Below are the change in volume per atom, distance to the site's neighbours and density of states near the Fermi level for 12 point defects in crystals that contain gallium. All values come from PBE calculations that I ran in the unnamed plane-wave code.

\begin{tabular}{lrrrrr}
\hline
crystal & crystal structure & defect & change in volume (\%) & mean distance to neighbours (Å) & DOS within 0.4 eV of the Fermi level (states/eV per atom) \\
\hline
Al5GaAs2P4 & Cm & Te-doped, cell of 36 atoms & 2.465 & 2.83 & 0.21 \\
GaBi & P4/nmm & 25\% Cd & 2.324 & 3.21 & 0.47 \\
GaInTe2 & P4/mmm & 25\% Pb & 2.300 & 3.15 & 0.45 \\
AlGaPN & R3m & Ge-doped, cell of 28 atoms & 2.147 & 2.49 & 0.12 \\
Ga4FeAgSe8 & C2 & Br-doped, cell of 28 atoms & 1.831 & 2.75 & 0.28 \\
GaInSe3 & R3c & 25\% Ge & 1.030 & 2.72 & 0.16 \\
AlGa2PN2 & P3m1 & 6.25\% Ge & 0.793 & 2.01 & 0.08 \\
AlGaAsN & Pmm2 & 12.5\% C & 0.444 & 2.03 & 0.18 \\
GaHg2PtPb2 & R-3m & Ge-doped, cell of 24 atoms & 0.019 & 2.96 & 0.40 \\
GaCuS2 & Cm & P-doped, −1\% biaxial strain in the (10-10) plane, cell of 32 atoms & -0.052 & 2.23 & 0.19 \\
Lu2Ga8Co & P4/mmm & 6.25\% Al & -0.514 & 2.49 & 0.35 \\
GaCoCuAs & Pmn2\_1 & Si-doped, cell of 32 atoms & -0.712 & 2.54 & 0.45 \\
\hline
\end{tabular}

Of all entries, GaBi with 25% Cd shows the highest density of states near the Fermi level (0.47 states/eV per atom), while AlGa2PN2 with 6.25% Ge shows the lowest density of states near the Fermi level (0.08 states/eV per atom). Sorting the table by distance to the site's neighbours puts most crystals in a similar order by density of states near the Fermi level, so a larger distance to the site's neighbours usually means a higher density of states near the Fermi level. I find that Te-doped Al5GaAs2P4 and Si-doped GaCoCuAs break the tendency. Te-doped Al5GaAs2P4 has the larger distance to the site's neighbours (2.83 Å to 2.54 Å), while its density of states near the Fermi level, 0.21 states/eV per atom, is lower than that of Si-doped GaCoCuAs, 0.45 states/eV per atom. GaInSe3 with 25% Ge and Lu2Ga8Co with 6.25% Al do not follow the tendency either. With 2.72 Å against 2.49 Å, GaInSe3 with 25% Ge has the larger distance to the site's neighbours, but its density of states near the Fermi level is lower, at 0.16 states/eV per atom compared with 0.35 states/eV per atom for Lu2Ga8Co with 6.25% Al. Taking only the 3 crystals that contain nitrogen, I get a mean density of states near the Fermi level of 0.13 states/eV per atom, compared with 0.33 states/eV per atom for all other entries.